Calculated values: effective electron mass and minimum direct gap of crystals that contain indium

The table lists effective electron mass and minimum direct gap for 10 crystals that contain indium. All values were calculated with PBEsol in VASP. The structures were not relaxed with the method used here. They were relaxed with PBE first.

```
crystal           electron mass (mₑ)  minimum direct gap (eV)
Ga3In2N5 (C2)                   0.06                      0.5
GaInB2N4 (P3m1)                 0.31                      0.9
ScZnInO4 (R3m)                  0.25                      1.7
ScAl2InN4 (R3m)                 0.55                      2.4
InCuGeS4 (I-4)                  0.19                      1.1
In3I2Br (P-6m2)                 0.20                      1.0
In2CuSe3Br (P1)                 0.15                      0.5
CaIn2Se4 (I-42m)                0.17                      1.0
Sc3InN4 (R-3m)                  0.42                      1.6
Lu2ScInN4 (R3m)                 0.37                      1.6
```

The 4 crystals that contain scandium have a mean minimum direct gap of 1.8 eV. The rest average 0.8 eV. In general, the larger the minimum direct gap, the larger the effective electron mass. InCuGeS4 and GaInB2N4 go against this. The minimum direct gap of InCuGeS4 is larger, 1.1 eV against 0.9 eV. Yet its effective electron mass is smaller, 0.19 mₑ against 0.31 mₑ.